The following table holds calculated minimum direct gaps for 8 crystals that contain chlorine. The calculations used LDA and were run in GPAW 26.7.0. All structures used here had first been relaxed with PBEsol. Mean atomic masses are given by the formula of each crystal and are not calculated results.

\begin{tabular}{lrrr}
\hline
crystal & structure & minimum direct gap (eV) & mean atomic mass (u) \\
\hline
CsTlICl & P4mm & 2.348 & 124.9 \\
CsRbTl2BrCl5 & Imm2 & 1.297 & 88.4 \\
AgCl & rock salt & 2.972 & 71.7 \\
Cs2InAgCl6 & Fm-3m & 0.642 & 70.1 \\
Cs4TiGeCl12 & R-3m & 2.175 & 59.9 \\
CsKScAgCl6 & P4/nmm & 3.024 & 53.8 \\
LiCl & rock salt & 6.181 & 21.2 \\
NaClO4 & P4\_2/nmc & 4.948 & 20.4 \\
\hline
\end{tabular}

- On the whole, a larger minimum direct gap goes with a lower mean atomic mass.
- The tendency does not hold for CsTlICl and Cs2InAgCl6. Although CsTlICl has a larger minimum direct gap (2.348 eV, compared with 0.642 eV), its mean atomic mass is higher: 124.9 u against 70.1 u.
- Likewise, AgCl has the larger minimum direct gap when compared with Cs4TiGeCl12 (2.972 eV against 2.175 eV), but the mean atomic mass of AgCl, 71.7 u, is higher than that of Cs4TiGeCl12, 59.9 u.
- Among the crystals, 5 contain caesium. Their minimum direct gaps average 1.897 eV, those of the others 4.700 eV.
- With 6.181 eV, LiCl has the largest minimum direct gap of all, while the minimum direct gap of Cs2InAgCl6, 0.642 eV, is the smallest in the table.